Calculations with LDA in GPAW 26.7.0 give the minimum direct gaps of the 13 crystals of space group Cmcm listed in the table below. The geometry of each crystal comes from an earlier relaxation with r2SCAN, which is a different method from the one used here. The mean atomic mass in the table is not a result of the calculations. It follows directly from the formula.

<table>
<tr><th>crystal</th><th>minimum direct gap (eV)</th><th>mean atomic mass (u)</th></tr>
<tr><td>BiPSe4</td><td>0.156</td><td>92.64</td></tr>
<tr><td>Si3Sn</td><td>0.360</td><td>50.74</td></tr>
<tr><td>Si3Ge</td><td>0.435</td><td>39.22</td></tr>
<tr><td>BiPS4</td><td>1.215</td><td>61.37</td></tr>
<tr><td>InCl</td><td>1.279</td><td>75.13</td></tr>
<tr><td>CsYHgSe3</td><td>1.295</td><td>109.89</td></tr>
<tr><td>BaCdSO</td><td>1.433</td><td>74.45</td></tr>
<tr><td>NaNbO3</td><td>1.776</td><td>32.78</td></tr>
<tr><td>CaTeO4</td><td>2.510</td><td>38.61</td></tr>
<tr><td>MgGeO3</td><td>2.851</td><td>28.99</td></tr>
<tr><td>BiPO4</td><td>3.920</td><td>50.66</td></tr>
<tr><td>CaSeO4</td><td>4.250</td><td>30.51</td></tr>
<tr><td>Al2SiO5</td><td>5.712</td><td>20.26</td></tr>
</table>

As a broad tendency, the crystals with the larger minimum direct gap are those with the lower mean atomic mass, but the tendency admits exceptions. The tendency does not hold for CsYHgSe3 and Si3Sn. Here the crystal with the larger minimum direct gap, CsYHgSe3 (1.295 eV against 0.360 eV), has the higher mean atomic mass: 109.89 u against 50.74 u. The largest minimum direct gap in the table belongs to Al2SiO5 (5.712 eV), the smallest to BiPSe4 (0.156 eV).